This table lists the formation energy, lattice parameter a and density of 11 crystals with the rutile structure, as calculated with MACE-MPA-0 in MACE. The column for mean atomic mass is derived from the formula alone.

```
crystal  formation energy (eV/atom)   a (Å)  mean atomic mass (u)  density (g/cm³)
Hf2N                          -1.29  5.3544                 123.7           13.245
Hf2C                          -0.67  5.4381                 123.0           12.502
IrSe2                         -0.08  5.7121                 116.7            9.106
OsSe2                          0.03  5.6541                 116.1            9.338
HfO2                          -3.71  4.8682                  70.2            9.147
Zr2N                          -1.26  5.4378                  65.5            6.691
CeO2                          -3.51  5.1835                  57.4            5.954
SbO2                          -1.40  4.9658                  51.3            6.125
PdO2                          -0.43  4.6470                  46.1            6.742
Ti2N                          -1.35  4.9425                  36.6            4.935
CuO2                          -0.27  4.4264                  31.8            5.452
```

In most cases, the crystals whose lattice parameter a is larger also have a higher mean atomic mass. Not every pair follows this. For OsSe2, the lattice parameter a is larger than for Hf2N (5.6541 Å against 5.3544 Å), but the mean atomic mass is lower (116.1 u against 123.7 u). Lattice parameter a ranges from 4.4264 Å for CuO2 to 5.7121 Å for IrSe2.